## Crystals of space group R-3m: elastic constant C33, elastic constant C44, minimum optical phonon frequency and minimum direct gap

We ran PBE calculations in VASP 6.6.1 for 8 crystals of space group R-3m and report their elastic constant C33, elastic constant C44, minimum optical phonon frequency and minimum direct gap in the following table.

```
crystal,C33 (GPa),C44 (GPa),min. optical phonon at Γ (cm⁻¹),minimum direct gap (eV)
CsNaF2,52,15.3,70.5,5.5
NaBiF4,53,20.7,77.1,4.5
Cs2BrCl,16,8.2,42.5,4.4
NaAsF4,74,28.6,-207.5,3.9
NaSbF4,58,21.9,-126.1,3.7
Cs2IF,22,7.8,38.4,3.6
NaYS2,67,23.0,119.1,3.1
Sc3In2N5,354,85.5,80.7,1.8
```

At the top of the range in elastic constant C33 sits Sc3In2N5 with 354 GPa, and at the bottom Cs2BrCl with 16 GPa. The elastic constant C33 and the elastic constant C44 broadly follow each other in this table: where one is higher, the other is mostly higher. Compare Cs2IF and Cs2BrCl: Cs2IF has a higher elastic constant C33, 22 GPa against 16 GPa, and still its elastic constant C44 of 7.8 GPa is lower than the 8.2 GPa of Cs2BrCl. The 5 crystals that contain fluorine have a mean elastic constant C33 of 52 GPa, the others one of 146 GPa. For NaAsF4 74 GPa, NaSbF4 58 GPa, NaBiF4 53 GPa, where one element moves down a group, the elastic constant C33 falls at every step.

By convention, the table lists imaginary phonon frequencies as negative numbers. If any appear, the structure in its present form is not stable.